The density of states near the Fermi level and volume per atom given below for 9 elemental crystals were obtained from revTPSS calculations performed with VASP 6.6.1.

```
crystal  structure  DOS within 0.2 eV of the Fermi level (states/eV per atom)  volume per atom (Å³)
Sr        P6_3/mmc                                                      1.353                 54.47
Hf             hcp                                                      0.790                 21.67
Ti             bcc                                                      2.159                 16.56
Zr             fcc                                                      1.441                 22.63
Tc             hcp                                                      0.966                 14.10
Mg        P6_3/mmc                                                      0.431                 22.70
Na             bcc                                                      0.461                 35.96
Ba        P6_3/mmc                                                      1.757                 62.55
Ir             bcc                                                      2.407                 14.56
```

Across the table, the volume per atom is largest for Ba (62.55 Å³) and smallest for Tc (14.10 Å³). The density of states near the Fermi level and the volume per atom do not appear to be correlated in any obvious way for these crystals.